**Table of elastic constant C12 and electronic permittivity for crystals that contain tin**

PBE calculations in VASP 6.6.1 gave the elastic constant C12 and electronic permittivity listed here for 7 crystals that contain tin.

```
crystal    structure  C12 (GPa)  electronic relative permittivity
KAgSnF6        F-43m         24                               2.3
SnO2           Fd-3m         71                               2.8
SnSiO4      I4_1/amd         53                               4.0
LiLaSn2O6      Fm-3m         83                               4.6
Hf3SnO8        P-43m        182                               5.1
Ba2TiSnO6     P4/mmm         89                               5.5
TiSnPb2O6      Fm-3m        107                               7.1
```

In most pairs of crystals, the one with the higher elastic constant C12 also had the higher electronic permittivity. The comparison of SnO2 with SnSiO4 ran the other way. With 71 GPa against 53 GPa, SnO2 had the higher elastic constant C12, yet its electronic permittivity of 2.8 was lower than the 4.0 of SnSiO4. The elastic constant C12 ranged from 24 GPa for KAgSnF6 to 182 GPa for Hf3SnO8.